Formation energy, band gap, volume per atom and density for a set of crystals that contain mercury

The data cover 11 crystals that contain mercury. For each one the table gives the formation energy, band gap, volume per atom and density. We calculated them with r2SCAN, using the unnamed code.

<table>
<tr><th>crystal</th><th>structure</th><th>formation energy (eV/atom)</th><th>band gap (eV)</th><th>volume per atom (Å³)</th><th>density (g/cm³)</th></tr>
<tr><td>AlGaHgSe4</td><td>I-4</td><td>−0.716</td><td>1.79</td><td>26.149</td><td>5.6</td></tr>
<tr><td>Mg2CdHg2Te5</td><td>C222</td><td>−0.607</td><td>1.01</td><td>34.743</td><td>5.7</td></tr>
<tr><td>HgCN2</td><td>R-3m</td><td>0.463</td><td>1.01</td><td>14.098</td><td>7.1</td></tr>
<tr><td>Mg4CdHg5Te10</td><td>C2</td><td>−0.570</td><td>0.84</td><td>34.764</td><td>5.9</td></tr>
<tr><td>SrHgBr3</td><td>R3c</td><td>−1.571</td><td>0.00</td><td>35.841</td><td>4.9</td></tr>
<tr><td>Hg3SeS2</td><td>P3m1</td><td>−0.229</td><td>0.00</td><td>27.184</td><td>7.6</td></tr>
<tr><td>Hg3SnTe2S2</td><td>P4/mmm</td><td>−0.109</td><td>0.00</td><td>25.759</td><td>8.4</td></tr>
<tr><td>Zn4HgTe2Se3</td><td>R3m</td><td>−0.597</td><td>0.00</td><td>26.208</td><td>6.0</td></tr>
<tr><td>CaHgCl3</td><td>R3c</td><td>−1.695</td><td>0.00</td><td>28.563</td><td>4.0</td></tr>
<tr><td>CaHgBr3</td><td>R3c</td><td>−1.497</td><td>0.00</td><td>33.054</td><td>4.8</td></tr>
<tr><td>CaHgI3</td><td>R3c</td><td>−1.209</td><td>0.00</td><td>40.215</td><td>5.1</td></tr>
</table>

Hg3SnTe2S2 has the highest density in the table, 8.4 g/cm³. CaHgCl3 has the lowest density, 4.0 g/cm³. As a rule of thumb, a higher formation energy comes with a higher density in this table. Some crystals do not follow it. The trend does not hold for HgCN2 and Hg3SeS2. Formation energy: 0.463 eV/atom for HgCN2, −0.229 eV/atom for Hg3SeS2. Density: 7.1 g/cm³ for HgCN2, 7.6 g/cm³ for Hg3SeS2. So HgCN2 has the higher formation energy, but its density is lower. The density increases step by step down the group: CaHgCl3 4.0 g/cm³, CaHgBr3 4.8 g/cm³, CaHgI3 5.1 g/cm³.